Covered here: 14 point defects in crystals that contain silicon, each with its defect formation energy and maximum gap near the Fermi level as calculated by PBE in VASP.

| crystal | crystal structure | defect | defect formation energy (eV) | max. gap near the Fermi level (eV) |
|---|---|---|---|---|
| SiGeSn2O8 | Cmm2 | Si-on-Sn antisite (site 2 of 2), cell of 24 atoms | -1.8 | 1.020 |
| Si2Ge | Cm | Si-on-Ge antisite (site 3 of 4), cell of 36 atoms | -0.1 | 0.440 |
| SiGe | Imm2 | Ge-on-Si antisite, −1.2% biaxial strain in the (110) plane, cell of 32 atoms | -0.1 | 0.454 |
| Si13Ge3 | Cm | H interstitial, cell of 33 atoms | 1.5 | 0.391 |
| SiGe3S8 | C2 | S vacancy (site 3 of 4), cell of 23 atoms | 1.6 | 1.137 |
| Si9Ge3N16 | P1 | Ge-on-Si antisite (site 9 of 9), cell of 28 atoms | 2.5 | 3.675 |
| SnSiO4 | P-42_1m | O vacancy (next to 2 Si and 1 Sn), cell of 23 atoms | 3.9 | 1.678 |
| SiC | P6_3mc | C vacancy (site 2 of 2), −0.75% biaxial strain in the (0001) plane, cell of 31 atoms | 4.0 | 0.605 |
| Si2GeN4 | P2_1/m | N vacancy (site 3 of 4), cell of 27 atoms | 4.3 | 1.441 |
| TaInSi2O8 | I-4m2 | O vacancy (2-fold site), cell of 35 atoms | 5.5 | 1.976 |
| SiSnC2 | P-4m2 | Si vacancy, cell of 31 atoms | 7.3 | 0.839 |
| Mg4SiSnO8 | F-43m | Mg vacancy, cell of 27 atoms | 8.3 | 2.463 |
| SiO2 | P2_13 | Si vacancy (site 1 of 2), cell of 23 atoms | 16.0 | 4.514 |
| HfSiO4 | F-43m | Hf vacancy, cell of 23 atoms | 17.6 | 3.733 |

In general, a larger maximum gap near the Fermi level goes with a higher defect formation energy in this table. The Ge-on-Si antisite in Si9Ge3N16 and the Si vacancy in SiSnC2 run against this tendency: the Ge-on-Si antisite in Si9Ge3N16 has the larger maximum gap near the Fermi level of the two (3.675 eV against 0.839 eV), yet its defect formation energy is lower (2.5 eV against 7.3 eV).

Close in maximum gap near the Fermi level, at 3.675 eV and 3.733 eV, the crystals the Ge-on-Si antisite in Si9Ge3N16 and the Hf vacancy in HfSiO4 still differ markedly in defect formation energy, with 2.5 eV and 17.6 eV. The 7 crystals that contain germanium have a mean defect formation energy of 1.1 eV, the others one of 8.9 eV. All defects are neutral. Their energies refer to atoms exchanged with the pure elements.